The values in the table are the minimum direct gap, electron affinity and ionisation energy of 8 films that contain oxygen, each calculated with BLYP in VASP. All crystal structures had been relaxed beforehand using r2SCAN.

| crystal | crystal structure | film | minimum direct gap (eV) | electron affinity (eV) | ionisation energy (eV) |
|---|---|---|---|---|---|
| KClO3(010) | P2_1/m | 11.2 Å | 5.322 | 1.327 | 6.6 |
| Sc2HfGeO7(010) | Cm | 13.2 Å | 3.848 | 2.648 | 6.5 |
| MgZnO2(11-20) | R3m | 4.8 Å | 2.059 | 3.244 | 5.3 |
| YNbO4(001) | P2/c | 10.5 Å | 3.621 | 3.502 | 7.0 |
| Nb2O5(010) | Pmmn | 6.4 Å | 2.811 | 3.685 | 5.6 |
| MgTaNbO6(100) | P-42_1m | 9.5 Å | 2.831 | 4.964 | 7.8 |
| AgReO4(001) | I4_1/a | 8.5 Å | 2.063 | 5.053 | 7.0 |
| TaRhO4(110) | I4_1md | 7.1 Å | 0.431 | 6.007 | 6.4 |

No crystal in the table exceeded the electron affinity of TaRhO4(110), which came to 6.007 eV, and none fell below the 1.327 eV of KClO3(010). Where the minimum direct gap was larger, the electron affinity was usually smaller. The tendency did not hold for MgTaNbO6(100) and MgZnO2(11-20). Although MgTaNbO6(100) had the larger minimum direct gap, 2.831 eV against 2.059 eV, its electron affinity was larger (4.964 eV against 3.244 eV).